Calculated minimum direct gaps of crystals that contain tellurium

The minimum direct gaps shown here for 8 crystals that contain tellurium come from PBEsol calculations run in VASP. The crystal structures were relaxed with PBE before these calculations. No calculation is needed for the mean atomic mass, since the formula fixes it.

| crystal | structure | minimum direct gap (eV) | mean atomic mass (u) |
|---|---|---|---|
| Cs2TeCl6 | Fm-3m | 2.861 | 67 |
| Mg6Te2SeS3 | P31m | 1.827 | 48 |
| W3TeO12 | Pmmm | 1.203 | 54 |
| MgZn5Cd2Te8 | P3m1 | 0.780 | 100 |
| Sn2Pb4TeSeS4 | Amm2 | 0.710 | 117 |
| Pb3Te2S | P-3m1 | 0.651 | 151 |
| Pb2TeSe | R-3m | 0.551 | 155 |
| Sc2GeTe4 | I-4m2 | 0.181 | 96 |

In most cases, the crystals with a higher mean atomic mass show a smaller minimum direct gap. Sn2Pb4TeSeS4 and Sc2GeTe4 go against the trend. With 117 u against 96 u, Sn2Pb4TeSeS4 has the higher mean atomic mass, yet its minimum direct gap of 0.710 eV is larger than the 0.181 eV of Sc2GeTe4.

The mean minimum direct gap is 0.637 eV across the 3 crystals that contain lead, compared with 1.370 eV across the others. Among these, Cs2TeCl6 has the largest minimum direct gap (2.861 eV) and Sc2GeTe4 has the smallest minimum direct gap (0.181 eV).